Surface energy and mean nearest-neighbour distance for a set of films that contain indium

SevenNet-0 calculations performed in SevenNet provide the surface energy and mean nearest-neighbour distance of the 10 films that contain indium collected here.

| crystal | crystal structure | film | surface energy (J/m²) | mean nearest-neighbour distance (Å) |
|---|---|---|---|---|
| ScZnInO4(11-20) | R3m | 6.8 Å | 0.952 | 1.999 |
| Ga3InP4(11-20) | P3m1 | 4.0 Å | 0.492 | 2.350 |
| GaInP2(11-20) | R-3m | 3.7 Å | 0.385 | 2.445 |
| AlInSbP(11-20) | P3m1 | 4.3 Å | 0.295 | 2.482 |
| In3SbAsP(11-20) | P3m1 | 4.4 Å | 0.320 | 2.635 |
| In2NiAgPd(11-20) | P3m1 | 8.7 Å | 0.763 | 2.655 |
| In3Sb2P(010) | Imm2 | 20.1 Å | 0.283 | 2.685 |
| AlInBiSb(11-20) | R3m | 4.6 Å | 0.306 | 2.724 |
| In2TeS(110) | Pmn2_1 | 7.8 Å | 0.128 | 2.731 |
| In4CdSb4S(11-20) | R3m | 9.1 Å | 0.267 | 2.739 |

Surface energy and mean nearest-neighbour distance are negatively correlated in this set: crystals whose surface energy is higher mostly have a smaller mean nearest-neighbour distance. One exception concerns In2NiAgPd(11-20) and GaInP2(11-20). The surface energy is higher for In2NiAgPd(11-20) (0.763 J/m²) than for GaInP2(11-20) (0.385 J/m²), whereas the mean nearest-neighbour distance is larger for In2NiAgPd(11-20) (2.655 Å) than for GaInP2(11-20) (2.445 Å). With 2.739 Å, In4CdSb4S(11-20) has the largest mean nearest-neighbour distance of all entries, whereas the mean nearest-neighbour distance of ScZnInO4(11-20), 1.999 Å, is the smallest.